The table lists the band gap, mean nearest-neighbour distance and ionisation energy of 9 films with (100) faces that contain oxygen, calculated with PBEsol in the unnamed plane-wave code.

```
crystal        crystal structure    film  band gap (eV)  mean nearest-neighbour distance (Å)  ionisation energy (eV)
LuCrO3(100)                 Pnma   8.2 Å           0.39                               1.9616                   4.014
GaCuO2(100)               Pna2_1   5.3 Å           0.46                               1.8771                   4.740
Y2O3(100)                   C2/m   4.5 Å           3.16                               2.1778                   5.086
HfSiO4(100)               Pmn2_1   8.9 Å           3.20                               1.7900                   5.731
KLaHf2O6(100)              I-42m  11.4 Å           3.79                               2.1198                   5.952
GaInO3(100)                 C2/m  19.1 Å           1.74                               1.9051                   6.707
ZrHfO4(100)                I-4m2   8.0 Å           3.93                               1.9889                   6.775
MgTaNbO6(100)            P-42_1m   4.7 Å           3.09                               1.8729                   7.986
SiO2(100)               P4_32_12   7.5 Å           5.65                               1.6221                   8.018
```

For the ionisation energy, the extremes are SiO2(100) at 8.018 eV and LuCrO3(100) at 4.014 eV. On the whole, the ionisation energy is higher where the band gap is larger. The tendency does not hold for KLaHf2O6(100) and MgTaNbO6(100): KLaHf2O6(100) has the larger band gap, 3.79 eV against 3.09 eV, but a lower ionisation energy, 5.952 eV against 7.986 eV.